Substitution energy, distance to the site's neighbours, maximum atomic spin moment and change in volume per atom: results for cadmium-doped crystals that contain oxygen

This table holds substitution energy, distance to the site's neighbours, maximum atomic spin moment and change in volume per atom for 8 cadmium-doped crystals that contain oxygen. The calculations used PBEsol as implemented in the unnamed plane-wave code.

```
crystal    crystal structure                      defect  substitution energy (eV)  mean distance to neighbours (Å)  max. spin moment of an atom (μB)  change in volume (%)
TiAl2O5                 Cmcm  Cd-doped, cell of 48 atoms                      7.56                             2.17                             0.180                   3.2
MgGaInO4                 R3m  Cd-doped, cell of 28 atoms                      2.96                             2.26                             0.150                   0.6
ScMnAsO               P4/nmm  Cd-doped, cell of 32 atoms                      4.91                             2.42                             1.851                   2.1
NbInO4                  P2/c  Cd-doped, cell of 24 atoms                      3.06                             2.24                             0.130                   1.3
SiO2                P4_12_12  Cd-doped, cell of 24 atoms                     10.40                             2.07                             0.310                   9.1
Li2FeCoO4               R-3m  Cd-doped, cell of 32 atoms                      4.27                             2.21                             0.749                   5.0
Ta2O5                   C2/c  Cd-doped, cell of 28 atoms                     12.15                             2.17                             0.893                   2.4
MnInO3              P6_3/mmc  Cd-doped, cell of 30 atoms                      1.30                             2.18                             3.023                   2.9
```

In most cases, the crystal with the larger distance to the site's neighbours has the smaller change in volume per atom. Cd-doped Li2FeCoO4 and Cd-doped Ta2O5 break the trend. With 2.21 Å, the distance to the site's neighbours of Cd-doped Li2FeCoO4 is larger than the 2.17 Å of Cd-doped Ta2O5. The change in volume per atom of Cd-doped Li2FeCoO4 is larger, though: 5.0 % against 2.4 %. The energies refer to neutral defects. Atoms added or removed come from or go to the pure elements.